Tabulated density of states near the Fermi level and defect formation energy for point defects in crystals that contain tin

Here we turn to 19 point defects in crystals that contain tin. Their density of states near the Fermi level and defect formation energy, as listed in the table, come from calculations with PBE+D3(BJ) performed in GPAW.

| crystal | crystal structure | defect | DOS within 0.4 eV of the Fermi level (states/eV per atom) | defect formation energy (eV) |
|---|---|---|---|---|
| NbSn2Se2S4 | P3m1 | S-on-Se antisite (next to 3 Nb), cell of 36 atoms | 0.26 | -0.361 |
| ZrSnTe4 | P2/m | Sn-on-Te antisite (next to 2 Sn and 1 Zr), cell of 24 atoms | 0.42 | 0.314 |
| TaSnSe4 | P2/m | Sn interstitial, cell of 25 atoms | 0.34 | 0.365 |
| PtSnSe3S | P3m1 | Sn-on-Se antisite (site 3 of 3), cell of 24 atoms | 0.34 | 0.366 |
| TaSn3Se8 | P2/m | Sn interstitial, cell of 25 atoms | 0.31 | 0.422 |
| SnTeS | P3m1 | Te-on-S antisite (site 1 of 2), cell of 24 atoms | 0.38 | 0.573 |
| Sn2TeSeS2 | P3m1 | Te vacancy, cell of 23 atoms | 0.31 | 0.606 |
| GeSnSe4 | P2/m | Ge-on-Sn antisite, +1.5% biaxial strain in the (100) plane, cell of 24 atoms | 0.29 | 0.695 |
| TiSnSeS3 | Pm | S vacancy (site 1 of 3), cell of 23 atoms | 0.26 | 1.000 |
| SnO | P4/nmm | O vacancy, cell of 31 atoms | 0.06 | 1.188 |
| GeSn3Se8 | C2/m | Se vacancy (site 1 of 4), cell of 23 atoms | 0.22 | 1.391 |
| CuSn3O4 | P4mm | O vacancy (next to 2 Cu), cell of 31 atoms | 0.17 | 2.231 |
| NbSnSeS3 | P3m1 | Se vacancy, cell of 23 atoms | 0.28 | 2.231 |
| TiSnSe2S2 | P3m1 | Sn-on-Ti antisite, cell of 24 atoms | 0.16 | 2.737 |
| ReSnS4 | P-6m2 | Sn vacancy, cell of 23 atoms | 0.55 | 3.134 |
| NbSnS4 | P-3m1 | Sn vacancy, cell of 23 atoms | 0.34 | 3.341 |
| TaSnS4 | P2/m | Ta vacancy, cell of 23 atoms | 0.27 | 4.666 |
| W2MoSnS8 | P3m1 | S-on-W antisite (site 1 of 2), cell of 36 atoms | 0.14 | 4.967 |
| NbMo2SnS8 | P-6m2 | Mo vacancy, cell of 35 atoms | 0.39 | 6.217 |

Of the crystals listed, the Sn vacancy in ReSnS4 has the highest density of states near the Fermi level, at 0.55 states/eV per atom, and the O vacancy in SnO the lowest, at 0.06 states/eV per atom. Ordering the crystals by defect formation energy does not bring any clear order into their values of density of states near the Fermi level.

All defects considered here are neutral. Their energies are given for atoms exchanged with the pure elements.